# Computed volume per atom, density and band gap of crystals that contain cadmium

The table lists 8 crystals that contain cadmium with their volume per atom, density and band gap, calculated with HSE06 in the unnamed plane-wave code. The formula alone fixes the mean atomic mass, so this column is not a calculated result.

```
crystal	structure	volume per atom (Å³)	density (g/cm³)	band gap (eV)	mean atomic mass (u)
CdPt	P4/mmm	17.057	14.97	0.00	154
CdRe3Ge2	P6/mmm	17.756	12.72	0.00	136
TaCd2N3	C2/m	12.507	9.91	2.19	75
Mg4Cd5HgTe10	C222	34.690	5.11	1.91	107
AlCdSbTe	R3m	31.973	5.05	1.70	97
GaCdAsS	R3m	24.080	4.98	1.35	72
Mg2Cd3Te3Se2	Cm	31.663	4.86	1.90	93
Mg2Cd2TeS3	Cm	26.337	3.92	1.84	62
```

The mean atomic mass and the density tend to rise together: a higher mean atomic mass usually means a higher density. The tendency does not hold for AlCdSbTe and TaCd2N3. Although AlCdSbTe has the higher mean atomic mass, 97 u compared with 75 u, its density of 5.05 g/cm³ is lower than the 9.91 g/cm³ of TaCd2N3. The volume per atom of AlCdSbTe is 31.973 Å³, compared with 12.507 Å³ for TaCd2N3. This explains why AlCdSbTe is less dense despite its heavier atoms, because density equals mean atomic mass divided by volume per atom. Of all entries, CdPt has the highest density (14.97 g/cm³) and Mg2Cd2TeS3 has the lowest (3.92 g/cm³).